# Gap between filled and empty levels, change in volume per atom and distance to the site's neighbours of arsenic-doped crystals that contain oxygen

Take 8 arsenic-doped crystals that contain oxygen. Their gap between filled and empty levels, change in volume per atom and distance to the site's neighbours were worked out with PBEsol in the unnamed plane-wave code, and that is what the table shows.

```
crystal    crystal structure                      defect  gap between filled and empty levels (eV)  change in volume (%)  mean distance to neighbours (Å)
BeO                 P4_2/mnm  As-doped, cell of 32 atoms                                     0.454                 7.691                            2.055
Ba5Ta4O15              P-3m1  As-doped, cell of 24 atoms                                     0.000                 7.106                            2.512
Ga2O3                   C2/m  As-doped, cell of 30 atoms                                     1.599                 2.332                            1.954
KPH2O4                  Fdd2  As-doped, cell of 32 atoms                                     4.856                 2.113                            1.704
InGaZnO4                 R3m  As-doped, cell of 28 atoms                                     1.091                 0.260                            2.200
SnPb3O6                  R-3  As-doped, cell of 40 atoms                                     0.000                -0.989                            1.897
LaBiTe2O              P4/nmm  As-doped, cell of 30 atoms                                     0.000                -1.039                            2.632
KBi2SbO6                  R3  As-doped, cell of 40 atoms                                     2.596                -1.541                            1.882
```

For As-doped SnPb3O6 and As-doped KBi2SbO6 the distance to the site's neighbours barely differs (1.897 Å, 1.882 Å), whereas the gap between filled and empty levels clearly does (0.000 eV, 2.596 eV). Looking across the table, a larger distance to the site's neighbours tends to come with a smaller gap between filled and empty levels. The tendency does not hold for every pair. As-doped InGaZnO4 has the larger distance to the site's neighbours (2.200 Å against 1.897 Å for As-doped SnPb3O6), yet its gap between filled and empty levels of 1.091 eV is larger than that of As-doped SnPb3O6, at 0.000 eV.